### Table of distance to the site's neighbours, density of states near the Fermi level, change in volume per atom and substitution energy for point defects in crystals that contain titanium

The data cover 16 point defects in crystals that contain titanium. Their distance to the site's neighbours, density of states near the Fermi level, change in volume per atom and substitution energy were computed in the unnamed code at the r2SCAN level.

| crystal | crystal structure | defect | mean distance to neighbours (Å) | DOS within 0.4 eV of the Fermi level (states/eV per atom) | change in volume (%) | substitution energy (eV) |
|---|---|---|---|---|---|---|
| Ti5Nb | P6/mmm | Sc-doped, cell of 36 atoms | 3.04 | 1.12 | 0.9 | 0.24 |
| Ti3Au | Pm-3n | Hf-doped, cell of 32 atoms | 2.99 | 1.00 | 1.0 | 0.25 |
| TiAg | P4/nmm | In-doped, cell of 32 atoms | 2.95 | 0.56 | 0.8 | −0.22 |
| Ti2Rh | I4/mmm | Mn-doped, cell of 27 atoms | 2.90 | 0.60 | −0.3 | 0.70 |
| TiTaSi4 | F222 | Sc-doped, cell of 36 atoms | 2.87 | 0.25 | 1.1 | 0.55 |
| Ti3Ta2Si3 | Ama2 | Sb-doped, cell of 32 atoms | 2.85 | 0.70 | 1.9 | 1.53 |
| Ti2SiGe | C2/m | Ga-doped, cell of 28 atoms | 2.81 | 0.57 | 0.0 | 0.04 |
| TiAl10Mo | R-3 | Ge-doped, cell of 48 atoms | 2.81 | 0.35 | 0.0 | 0.40 |
| TiAl3 | Cu3Au type | Zn-doped, cell of 32 atoms | 2.79 | 0.50 | −0.4 | −0.10 |
| TiIr3 | Cu3Au type | Ta-doped, cell of 32 atoms | 2.74 | 0.66 | 0.5 | 0.07 |
| Ti2MoSi2 | P4/mbm | W-doped, cell of 30 atoms | 2.56 | 0.45 | −0.1 | 0.25 |
| HfTi3N4 | Cmmm | Bi-doped, cell of 32 atoms | 2.34 | 0.42 | 4.5 | 8.83 |
| Zr2HfTi2N5 | Cm | B-doped, cell of 30 atoms | 2.26 | 0.36 | 1.2 | 2.63 |
| ZrHf3Ti2N6 | C2/m | Nb-doped, cell of 24 atoms | 2.26 | 0.35 | 0.8 | 1.35 |
| Ti2AlN | P6_3/mmc | P-doped, cell of 32 atoms | 2.25 | 0.43 | 3.6 | 3.57 |
| TiC | rock salt | W-doped, cell of 32 atoms | 2.15 | 0.18 | −0.1 | 1.15 |

- Among these crystals, the density of states near the Fermi level is highest for Sc-doped Ti5Nb (1.12 states/eV per atom). It is lowest for W-doped TiC (0.18 states/eV per atom).
- The distance to the site's neighbours mostly rises with the density of states near the Fermi level. Crystals with a higher density of states near the Fermi level usually show a larger distance to the site's neighbours.
- W-doped Ti2MoSi2 and Sc-doped TiTaSi4 form an exception. The density of states near the Fermi level of W-doped Ti2MoSi2 is 0.45 states/eV per atom, against 0.25 states/eV per atom for Sc-doped TiTaSi4. The distance to the site's neighbours of W-doped Ti2MoSi2 is 2.56 Å, which is smaller than the 2.87 Å of Sc-doped TiTaSi4.

Each defect is neutral. Its energy is computed for atoms exchanged with the pure elements.